The values in the following table are the formation energy and band gap of 14 crystals that contain strontium. I obtained them from LDA calculations carried out in SIESTA.

| crystal | structure | formation energy (eV/atom) | band gap (eV) |
|---|---|---|---|
| SrPd2Ge2 | I4/mmm | -0.774 | 0.000 |
| BaSrZrNbO6 | P4mm | -3.575 | 0.000 |
| Sr2InPO6 | Fm-3m | -2.738 | 1.510 |
| SrIrAs | P6_3/mmc | -0.660 | 0.000 |
| Sr2HgPdO4 | P4/mmm | -1.852 | 0.000 |
| BaSrTi2O6 | P4mm | -3.710 | 1.779 |
| SrSnO3 | P4/mbm | -2.687 | 1.743 |
| SrO | rock salt | -3.275 | 3.085 |
| BaSrHf2O6 | P4/mmm | -3.955 | 3.545 |
| Sr2FeI6 | Fm-3m | -1.392 | 0.251 |
| SrGa2Ag3 | P6/mmm | -0.281 | 0.000 |
| SrHfO3 | P4/mbm | -3.961 | 3.572 |
| RbSrLi2Se4 | I4mm | -1.345 | 0.000 |
| SrNbO3 | P4/mbm | -3.451 | 0.000 |

On the whole, the band gap is smaller where the formation energy is higher. Compare SrSnO3 and BaSrZrNbO6. Although the formation energy of SrSnO3 (-2.687 eV/atom) is higher than that of BaSrZrNbO6 (-3.575 eV/atom), the band gap of SrSnO3 (1.743 eV) is larger than that of BaSrZrNbO6 (0.000 eV). I find the highest formation energy for SrGa2Ag3 and the lowest for SrHfO3, at -0.281 eV/atom and -3.961 eV/atom respectively.